### Computed elastic constant C44, transverse speed of sound and phonon-limited resistivity at 300 K of crystals of three elements

The table lists the elastic constant C44, transverse speed of sound and phonon-limited resistivity at 300 K of 12 crystals of three elements, which we calculate with PBEsol in the unnamed code.

| crystal | C44 (GPa) | transverse speed of sound (km/s) | resistivity from phonons at 300 K (μΩ cm) |
|---|---|---|---|
| Mo2SiC (P-6m2) | 211.55 | 4.5 | 21 |
| HfNb5N6 (P-6m2) | 190.03 | 4.6 | 24 |
| Ti2WSi2 (P4/mbm) | 145.22 | 4.0 | 31 |
| Zr3HfN4 (P-6m2) | 132.31 | 4.3 | 14 |
| TiAl2Ru3 (P4/mmm) | 99.08 | 3.6 | 11 |
| ZrNiSi4 (R-3m) | 97.91 | 4.0 | 27 |
| TiAlC2 (R-3m) | 86.89 | 4.9 | 14 |
| Sc2AsS (R-3m) | 83.76 | 3.8 | 18 |
| LaAlGa (P-6m2) | 57.50 | 3.1 | 43 |
| Y3GaO (Pm-3m) | 48.60 | 3.0 | 24 |
| TiTaGe2 (P4/mmm) | 22.89 | 2.5 | 45 |
| Nb2AlN (R-3m) | 14.24 | 2.2 | 77 |

Mo2SiC shows the highest elastic constant C44 in the table (211.55 GPa), while Nb2AlN shows the lowest (14.24 GPa). Crystals with a higher elastic constant C44 mostly have a higher transverse speed of sound as well. One exception involves Ti2WSi2 and TiAlC2. The elastic constant C44 of Ti2WSi2 is higher (145.22 GPa against 86.89 GPa), but its transverse speed of sound is lower (4.0 km/s against 4.9 km/s). The mean elastic constant C44 reaches 151.56 GPa among the 3 crystals that contain silicon and 81.70 GPa among the rest.